Calculated mean nearest-neighbour distance, Poisson's ratio and transverse speed of sound for crystals of space group R-3m that contain molybdenum

The table listed the mean nearest-neighbour distance, Poisson's ratio and transverse speed of sound of 9 crystals of space group R-3m that contain molybdenum, calculated with EAM in LAMMPS 22 Jul 2025.

| crystal | mean nearest-neighbour distance (Å) | Poisson's ratio | transverse speed of sound (km/s) |
|---|---|---|---|
| AgMo | 2.870 | 0.365 | 1.99 |
| Ta3Mo2 | 2.760 | 0.321 | 2.47 |
| Ta2W4Mo | 2.732 | 0.299 | 2.64 |
| Ta2Mo3 | 2.738 | 0.314 | 2.74 |
| TaW6Mo | 2.753 | 0.290 | 2.81 |
| Ti3Mo2 | 2.763 | 0.298 | 3.19 |
| W2Mo5 | 2.725 | 0.304 | 3.23 |
| FeMo3 | 2.671 | 0.282 | 3.30 |
| TiMo3 | 2.746 | 0.295 | 3.41 |

The table showed a tendency for crystals of higher transverse speed of sound to have a lower Poisson's ratio. The tendency did not hold for W2Mo5 and TaW6Mo. With a higher transverse speed of sound (3.23 km/s against 2.81 km/s), W2Mo5 nevertheless had the higher Poisson's ratio of the two (0.304 against 0.290). The highest transverse speed of sound was calculated for TiMo3, at 3.41 km/s, and the lowest transverse speed of sound for AgMo, at 1.99 km/s.